### Gap between filled and empty levels, substitution energy, maximum atomic spin moment and change in volume per atom of point defects in crystals that contain lanthanum

This page collects calculated values of gap between filled and empty levels, substitution energy, maximum atomic spin moment and change in volume per atom for 11 point defects in crystals that contain lanthanum. All calculations were carried out in the unnamed plane-wave code with r2SCAN+rVV10.

| crystal | crystal structure | defect | gap between filled and empty levels (eV) | substitution energy (eV) | max. spin moment of an atom (μB) | change in volume (%) |
|---|---|---|---|---|---|---|
| LaNbO4 | I4_1/a | Ge-doped, cell of 48 atoms | 0.0 | 6.355 | 0.14 | -0.45 |
| La2O3 | P-3m1 | Pb-doped, cell of 45 atoms | 0.5 | 7.175 | 0.15 | -0.09 |
| BaLa2PdO5 | P4/mbm | Fe-doped, cell of 36 atoms | 1.3 | -0.905 | 3.43 | -0.05 |
| LaAsO4 | I4_1/a | Ge-doped, cell of 24 atoms | 0.0 | 1.390 | 0.17 | 0.64 |
| LaVO4 | P2_1/c | W-doped, cell of 24 atoms | 0.6 | 2.583 | 0.70 | 1.09 |
| La2MgCoO6 | R-3 | Rh-doped, cell of 40 atoms | 0.0 | 1.104 | 0.75 | 1.60 |
| LiLa2FeO6 | R-3 | Ru-doped, cell of 40 atoms | 0.8 | 0.929 | 2.46 | 2.01 |
| LaYO3 | R32 | Ba-doped, cell of 30 atoms | 0.0 | 4.671 | 0.15 | 2.63 |
| La2MgMnO6 | R-3 | Ca-doped, cell of 40 atoms | 2.7 | 0.635 | 2.58 | 2.92 |
| LaAlO3 | R-3c | Mo-doped, cell of 40 atoms | 1.9 | 4.987 | 1.71 | 3.03 |
| LaYAl2O6 | R32 | Cd-doped, cell of 40 atoms | 0.0 | 8.608 | 0.13 | 4.19 |

The largest maximum atomic spin moment in the table belongs to Fe-doped BaLa2PdO5 (3.43 μB), and the smallest to Cd-doped LaYAl2O6 (0.13 μB). In general, the substitution energy falls as the maximum atomic spin moment rises, though not in every case. One departure concerns Mo-doped LaAlO3 and Ge-doped LaAsO4. The maximum atomic spin moment is 1.71 μB for Mo-doped LaAlO3 and 0.17 μB for Ge-doped LaAsO4, while the substitution energy is 4.987 eV and 1.390 eV respectively, so the substitution energy of Mo-doped LaAlO3 is higher despite the larger maximum atomic spin moment.

The defect energies are for neutral defects, with atoms exchanged with the pure elements.